Covered here: 8 crystals of space group R-3m that contain indium, each with its density and mean nearest-neighbour distance as calculated by PET-MAD-S 1.6 in UPET.

| crystal | density (g/cm³) | mean nearest-neighbour distance (Å) |
|---|---|---|
| Al7In | 3.660 | 2.821 |
| In4Br7 | 4.267 | 2.739 |
| Li3In2 | 4.393 | 2.858 |
| ScInN2 | 6.549 | 2.269 |
| InTlS2 | 6.555 | 2.794 |
| GaInTe2 | 6.583 | 3.010 |
| TiIn | 6.861 | 2.957 |
| GaIn4N5 | 8.323 | 2.272 |

Among all entries, GaIn4N5 shows the highest density (8.323 g/cm³) and Al7In the lowest (3.660 g/cm³). Between density and mean nearest-neighbour distance, the table shows no evident link. Similar density need not mean similar mean nearest-neighbour distance: ScInN2 (6.549 g/cm³, 2.269 Å) and InTlS2 (6.555 g/cm³, 2.794 Å) show this.